# Results for copper-doped crystals that contain boron: distance to the site's neighbours and change in volume per atom

The table below lists distance to the site's neighbours and change in volume per atom for 6 copper-doped crystals that contain boron, all calculated with r2SCAN in the unnamed code.

| crystal | crystal structure | defect | mean distance to neighbours (Å) | change in volume (%) |
|---|---|---|---|---|
| BN | wurtzite | Cu-doped, cell of 48 atoms | 1.8215 | 3.1 |
| NiB | Cmcm | Cu-doped, cell of 24 atoms | 2.1958 | 0.9 |
| ThNi2B2C | I4/mmm | Cu-doped, cell of 30 atoms | 2.1683 | 0.6 |
| CrB | Cmcm | Cu-doped, cell of 24 atoms | 2.1994 | 0.5 |
| Ni2B | I4/mcm | Cu-doped, cell of 24 atoms | 2.4624 | 0.5 |
| MnFe2NiB2 | Fmm2 | Cu-doped, cell of 36 atoms | 2.5293 | 0.3 |

As a rule, crystals with a larger change in volume per atom here have a smaller distance to the site's neighbours, though not every pair follows it. The tendency does not hold for Cu-doped NiB and Cu-doped ThNi2B2C. The change in volume per atom is 0.9 % for Cu-doped NiB and 0.6 % for Cu-doped ThNi2B2C, while the distance to the site's neighbours is 2.1958 Å and 2.1683 Å respectively, so the distance to the site's neighbours of Cu-doped NiB is larger.